**Calculated maximum shift of a host atom, outward shift of the neighbours and defect formation energy of point defects in crystals that contain aluminium**

We calculated the maximum shift of a host atom, outward shift of the neighbours and defect formation energy of 10 point defects in crystals that contain aluminium. The method was PBEsol, and the program was VASP.

| crystal | crystal structure | defect | max. shift of a host atom (Å) | mean outward shift of neighbours (Å) | defect formation energy (eV) |
|---|---|---|---|---|---|
| ScAlGaInO6 | R3 | Al-on-Ga antisite, cell of 40 atoms | 0.069 | -0.1 | -2.833 |
| MgAl4CdO8 | F-43m | Mg-on-Al antisite, cell of 28 atoms | 0.163 | 0.1 | 3.180 |
| Al2InP3 | Imm2 | Al-on-In antisite, cell of 30 atoms | 0.139 | -0.1 | -0.693 |
| InAlN2 | R3m | N vacancy (next to 1 Al and 3 In), cell of 27 atoms | 0.222 | -0.1 | 1.825 |
| Al2Ga5InN8 | I-4m2 | Al-on-Ga antisite (site 1 of 2), cell of 32 atoms | 0.046 | 0.0 | -1.732 |
| AlPt | CsCl type | Al vacancy, cell of 31 atoms | 0.106 | 0.1 | -0.486 |
| Al5InSb3As3 | P3m1 | Al-on-Sb antisite (site 1 of 3), cell of 36 atoms | 0.118 | -0.1 | 2.398 |
| Al3In3As2P4 | Cm | Al-on-In antisite (next to 4 P), cell of 36 atoms | 0.140 | -0.1 | -0.728 |
| Al5SbAs3P | Cm | Al vacancy (next to 1 As, 1 P and 2 Sb), cell of 29 atoms | 0.487 | -0.3 | 2.708 |
| AlGaSbAs | R3m | Ga-on-As antisite, cell of 28 atoms | 0.096 | 0.0 | 1.728 |

Crystals with a larger maximum shift of a host atom mostly have a higher defect formation energy as well. There are exceptions. The Ga-on-As antisite in AlGaSbAs and the Al-on-In antisite in Al3In3As2P4 are a counterexample. With 0.140 Å against 0.096 Å, the Al-on-In antisite in Al3In3As2P4 has the larger maximum shift of a host atom. But its defect formation energy is lower: -0.728 eV, against 1.728 eV for the Ga-on-As antisite in AlGaSbAs. Of all crystals here, the Al vacancy in Al5SbAs3P has the largest maximum shift of a host atom. Its value is 0.487 Å. The smallest maximum shift of a host atom belongs to the Al-on-Ga antisite in Al2Ga5InN8, with 0.046 Å.

All defects here carry no charge. The energies assume that atoms are exchanged with the pure elements.